Calculated mean nearest-neighbour distance, shear modulus and longitudinal speed of sound for crystals that contain molybdenum

The table below lists mean nearest-neighbour distance, shear modulus and longitudinal speed of sound for 9 crystals that contain molybdenum, calculated with PET-MAD-S 1.6 in UPET.

\begin{tabular}{lrrrr}
\hline
crystal & structure & mean nearest-neighbour distance (Å) & shear modulus (GPa) & longitudinal speed of sound (km/s) \\
\hline
TiMo3 & Cmmm & 2.7194 & 76.78 & 5.55 \\
Nb2WMo & Cmm2 & 2.7405 & 64.37 & 4.59 \\
TiW2MoSi5 & Cm & 2.5869 & 125.96 & 6.50 \\
TiNbMo2 & Heusler & 2.7778 & 39.22 & 4.90 \\
TaNbMoP3 & Amm2 & 2.4954 & 113.53 & 6.26 \\
MoO3 & P6/mmm & 1.8973 & 105.65 & 8.70 \\
Ta4WMoC2N4 & Cm & 2.0743 & 147.83 & 6.06 \\
TiMoSi2 & Pmmm & 2.5723 & 53.62 & 6.16 \\
AlPtMo6 & P-4m2 & 2.5317 & 114.83 & 5.80 \\
\hline
\end{tabular}

Crystals with a higher longitudinal speed of sound tend to have a smaller mean nearest-neighbour distance, though not in every case. Compare TiW2MoSi5 and Ta4WMoC2N4: longitudinal speed of sound 6.50 km/s and 6.06 km/s, mean nearest-neighbour distance 2.5869 Å and 2.0743 Å. Here the crystal with the higher longitudinal speed of sound has the larger mean nearest-neighbour distance, against the trend. Ta4WMoC2N4 and TiMoSi2 are almost equal in longitudinal speed of sound, at 6.06 km/s and 6.16 km/s, but clearly apart in mean nearest-neighbour distance, at 2.0743 Å and 2.5723 Å.